## Results for antimony-doped crystals: substitution energy and change in volume per atom

The table lists the substitution energy and change in volume per atom of 7 antimony-doped crystals, calculated with PET-MAD-S 1.6+D3(BJ) in UPET.

```json
[
  {"crystal": "HfSe2", "crystal structure": "CdI2 type", "defect": "Sb-doped, −3% biaxial strain in the (0001) plane, cell of 27 atoms", "substitution energy (eV)": 2.658, "change in volume (%)": 0.0},
  {"crystal": "TiS2", "crystal structure": "CdI2 type", "defect": "Sb-doped, cell of 27 atoms", "substitution energy (eV)": 2.341, "change in volume (%)": 0.3},
  {"crystal": "Mo4Te3Se2S3", "crystal structure": "Cm", "defect": "Sb-doped, cell of 24 atoms", "substitution energy (eV)": 0.600, "change in volume (%)": 0.1},
  {"crystal": "AlGa2InAs4", "crystal structure": "R3m", "defect": "Sb-doped, cell of 32 atoms", "substitution energy (eV)": 0.545, "change in volume (%)": 1.5},
  {"crystal": "YScPt2Bi2", "crystal structure": "P-4m2", "defect": "Sb-doped, cell of 24 atoms", "substitution energy (eV)": -0.687, "change in volume (%)": -0.7},
  {"crystal": "Ba2HfPbO6", "crystal structure": "Fm-3m", "defect": "Sb-doped, cell of 40 atoms", "substitution energy (eV)": -2.300, "change in volume (%)": -1.6},
  {"crystal": "LiGaPb2O6", "crystal structure": "P-31m", "defect": "Sb-doped, cell of 30 atoms", "substitution energy (eV)": -3.421, "change in volume (%)": 3.3}
]
```

No clear link between the substitution energy and the change in volume per atom appears in these data. Sb-doped HfSe2 has the highest substitution energy, 2.658 eV, while Sb-doped LiGaPb2O6 has the lowest, -3.421 eV. The defects are neutral. Their energies refer to atoms exchanged with the pure elements.